## Point defects in crystals that contain mercury compared by distance to the site's neighbours, maximum gap near the Fermi level and change in volume per atom

Here we look at 10 point defects in crystals that contain mercury. For each one, the distance to the site's neighbours, maximum gap near the Fermi level and change in volume per atom were computed with r2SCAN, using VASP 6.6.1, and the results are collected in the table.

| crystal | crystal structure | defect | mean distance to neighbours (Å) | max. gap near the Fermi level (eV) | change in volume (%) |
|---|---|---|---|---|---|
| CdHgS2 | P-4m2 | Ga-doped, cell of 32 atoms | 2.32 | 0.57 | -0.42 |
| Cd3HgS4 | P-43m | Ga-doped, cell of 32 atoms | 2.32 | 1.07 | -0.57 |
| AgHgAsS3 | Cc | 25% Li | 2.51 | 1.47 | -2.99 |
| ZnHgS2 | Cm | Se-doped, cell of 36 atoms | 2.53 | 0.86 | 0.81 |
| Zn3HgSe2S2 | Pmm2 | Te-doped, cell of 32 atoms | 2.60 | 1.08 | 2.45 |
| Cd3Hg2Te5 | I-4m2 | 20% As | 2.64 | 0.26 | -4.75 |
| MgHgTeSe | R3m | Sb-doped, cell of 28 atoms | 2.74 | 0.75 | 1.07 |
| Cd2HgSe3 | I-4m2 | Cl-doped, cell of 30 atoms | 2.82 | 0.39 | 1.33 |
| HgTe | zinc blende | 6.25% Sb | 3.00 | 0.28 | 2.06 |
| HgCdTe2 | P-4m2 | Bi-doped, cell of 32 atoms | 3.05 | 0.58 | 2.72 |

As a rough rule, crystals with a larger distance to the site's neighbours also tend to have a larger change in volume per atom. Cd3Hg2Te5 with 20% As and Ga-doped CdHgS2 run against this tendency. Cd3Hg2Te5 with 20% As has the larger distance to the site's neighbours of the two (2.64 Å and 2.32 Å), while its change in volume per atom is smaller (-4.75 % and -0.42 %). Judging by distance to the site's neighbours alone, you might expect the trend to hold for Sb-doped MgHgTeSe and Te-doped Zn3HgSe2S2, since Sb-doped MgHgTeSe has the larger distance to the site's neighbours (2.74 Å against 2.60 Å). It does not hold here either: the change in volume per atom of Sb-doped MgHgTeSe, 1.07 %, is smaller than the 2.45 % found for Te-doped Zn3HgSe2S2. Compare AgHgAsS3 with 25% Li and Se-doped ZnHgS2. Their distance to the site's neighbours is almost identical (2.51 Å and 2.53 Å), while their change in volume per atom differs clearly (-2.99 % and 0.81 %).